# Calculated net spin moment per atom and degree of spin polarisation near the Fermi level for crystals that contain nickel

Below you'll find net spin moment per atom and degree of spin polarisation near the Fermi level for 11 crystals that contain nickel. These are calculated values. I used VASP with rev-vdW-DF2. I didn't relax the structures with the method used here. They had been relaxed with PBEsol beforehand.

```
crystal,net moment per atom (μB),degree of spin polarisation (%)
MnFeNiPt (P4mm),1.815,35.40
Fe3CoNiPd (Amm2),1.719,50.75
Fe2Co3Ni3 (Pmmm),1.479,51.50
Fe2CoNi3Pd2 (C2/m),1.236,62.88
CoNi (Fd-3m),1.107,71.65
Mn3NiN (P4/mmm),0.920,52.80
Mn3Ni3AsP2 (P-6),0.748,62.88
VNiSi (half-Heusler),0.289,76.79
YNi5 (P6/mmm),0.220,20.38
NiAg (P4/mmm),0.144,53.81
NbNi4Sn (F-43m),0.137,22.40
```

In this set, net spin moment per atom and degree of spin polarisation near the Fermi level look unrelated. A similar degree of spin polarisation near the Fermi level doesn't mean a similar net spin moment per atom. Mn3NiN has 52.80 % and NiAg has 53.81 %, yet their net spin moments per atom are 0.920 μB and 0.144 μB.